## Films that contain selenium, calculated band gap and mean nearest-neighbour distance

The band gap and mean nearest-neighbour distance below were calculated for 13 films that contain selenium with PBEsol, using GPAW.

| crystal | crystal structure | film | band gap (eV) | mean nearest-neighbour distance (Å) |
|---|---|---|---|---|
| ZnSe(10-10) | – | 14 Å, Se at the surface | 1.6 | 2.40 |
| Pb2SeS(100) | P4/nmm | 4.3 Å | 1.6 | 2.75 |
| SnPb2Se3(100) | I4/mmm | 4.3 Å | 1.2 | 2.81 |
| BaSeS3(001) | P2_1/m | 13.6 Å | 1.0 | 2.40 |
| Hg3Te2Se(11-20) | P3m1 | 6.8 Å | 0.7 | 2.70 |
| Ge2SeS(010) | Cm | 5.8 Å | 0.5 | 2.40 |
| Ta4GaSe8(001) | F-43m | 10.3 Å | 0.0 | 2.48 |
| Cu2GeSe3(100) | Imm2 | 6.0 Å | 0.0 | 2.35 |
| ScBSe3(100) | I-4m2 | 5.4 Å | 0.0 | 2.23 |
| SnSe(110) | rock salt | 6.3 Å | 0.0 | 2.89 |
| Rb2CaHfSe4(010) | C2/m | 6.1 Å | 0.0 | 2.80 |
| CdSe(001) | rock salt | 11.3 Å | 0.0 | 2.74 |
| TiSe(010) | Pnma | 5.1 Å | 0.0 | 2.47 |

Of all entries, SnSe(110) has the largest mean nearest-neighbour distance (2.89 Å) and ScBSe3(100) the smallest (2.23 Å). Mean nearest-neighbour distance and band gap are not clearly related in these data. For SnPb2Se3(100) and Rb2CaHfSe4(010), mean nearest-neighbour distance is nearly equal (2.81 Å against 2.80 Å), while band gap differs clearly (1.2 eV against 0.0 eV).